### A table of density of states near the Fermi level, change in volume per atom and distance to the site's neighbours for point defects in crystals that contain silicon

Below are the density of states near the Fermi level, change in volume per atom and distance to the site's neighbours of 11 point defects in crystals that contain silicon. Each value comes from an r2SCAN+SOC calculation carried out in the unnamed plane-wave code.

| crystal | crystal structure | defect | DOS within 0.4 eV of the Fermi level (states/eV per atom) | change in volume (%) | mean distance to neighbours (Å) |
|---|---|---|---|---|---|
| VSiC2 | P3m1 | 12.5% Bi | 0.366 | 3.8 | 2.3034 |
| CoSi2 | fluorite | Ge-doped, cell of 24 atoms | 0.331 | 0.9 | 2.3355 |
| NiSi | P2_13 | Sn-doped, cell of 32 atoms | 0.340 | 2.9 | 2.5509 |
| VCo2WSi2 | Pmc2_1 | 25% Ni | 0.656 | 0.4 | 2.5838 |
| RuSi | CsCl type | In-doped, cell of 32 atoms | 0.138 | 2.0 | 2.6308 |
| MoSi2 | I4/mmm | Al-doped, cell of 27 atoms | 0.195 | 0.6 | 2.6388 |
| WSi2 | I4/mmm | Pt-doped, cell of 48 atoms | 0.120 | 0.5 | 2.6463 |
| Sc2AlSi2 | P4/mbm | Ge-doped, cell of 30 atoms | 0.397 | 0.1 | 2.6590 |
| V3Si | Pm-3n | Ga-doped, cell of 32 atoms | 1.185 | 0.6 | 2.6669 |
| BaSi2 | CdI2 type | 11.1% Sc | 0.272 | −3.1 | 3.0636 |
| ThSi2 | I4_1/amd | 25% La | 0.586 | 1.4 | 3.1898 |

The highest density of states near the Fermi level belongs to Ga-doped V3Si (1.185 states/eV per atom) and the lowest to Pt-doped WSi2 (0.120 states/eV per atom). Sorting the crystals by distance to the site's neighbours leaves their density of states near the Fermi level without any recognisable pattern.